The numbers in this table are calculated, not measured: ionisation energy, minimum direct gap and surface energy for 11 films that contain cadmium, from PBE runs in VASP 6.6.1.

<table>
<tr><th>crystal</th><th>crystal structure</th><th>film</th><th>ionisation energy (eV)</th><th>minimum direct gap (eV)</th><th>surface energy (J/m²)</th></tr>
<tr><td>CdHg4TeSe4(010)</td><td>Imm2</td><td>6.7 Å</td><td>5.2</td><td>0.6</td><td>0.17</td></tr>
<tr><td>HgCdTe2(11-20)</td><td>R3m</td><td>4.7 Å</td><td>5.2</td><td>1.5</td><td>0.12</td></tr>
<tr><td>Cd5Te2S3(100)</td><td>I-4m2</td><td>8.8 Å</td><td>5.3</td><td>1.1</td><td>0.25</td></tr>
<tr><td>ZnCd2Te3(100)</td><td>I-4m2</td><td>4.6 Å</td><td>5.4</td><td>1.9</td><td>0.17</td></tr>
<tr><td>Cd2Hg2SeS3(11-20)</td><td>P3m1</td><td>10.7 Å</td><td>5.6</td><td>1.2</td><td>0.19</td></tr>
<tr><td>CdO(110)</td><td>zinc blende</td><td>9.1 Å</td><td>5.7</td><td>0.6</td><td>0.70</td></tr>
<tr><td>Zn2CdSe3(010)</td><td>Imm2</td><td>18.7 Å</td><td>5.7</td><td>1.2</td><td>0.30</td></tr>
<tr><td>ZnCdO2(11-20)</td><td>R3m</td><td>6.9 Å</td><td>5.7</td><td>0.9</td><td>0.62</td></tr>
<tr><td>In2CdSe4(101)</td><td>I-42m</td><td>10.6 Å</td><td>5.8</td><td>1.0</td><td>0.39</td></tr>
<tr><td>CdS(11-20)</td><td>wurtzite</td><td>10.5 Å</td><td>6.1</td><td>1.7</td><td>0.32</td></tr>
<tr><td>CdSO4(100)</td><td>Pmn2_1</td><td>6.6 Å</td><td>7.6</td><td>3.1</td><td>0.31</td></tr>
</table>

Of all crystals in the table, CdO(110) has the highest surface energy (0.70 J/m²) and HgCdTe2(11-20) the lowest surface energy (0.12 J/m²). Roughly speaking, surface energy follows ionisation energy: a higher ionisation energy mostly goes with a higher surface energy. Not every pair follows it. For CdSO4(100) the ionisation energy is 7.6 eV and for CdO(110) it is 5.7 eV, but the surface energy of CdSO4(100) (0.31 J/m²) is lower than that of CdO(110) (0.70 J/m²). CdS(11-20) and ZnCdO2(11-20) are another exception: CdS(11-20) has the higher ionisation energy (6.1 eV against 5.7 eV), yet its surface energy is lower than that of ZnCdO2(11-20) (0.32 J/m² against 0.62 J/m²). Among the crystals, 3 contain oxygen. Their mean surface energy is 0.54 J/m², against 0.24 J/m² for the remaining ones.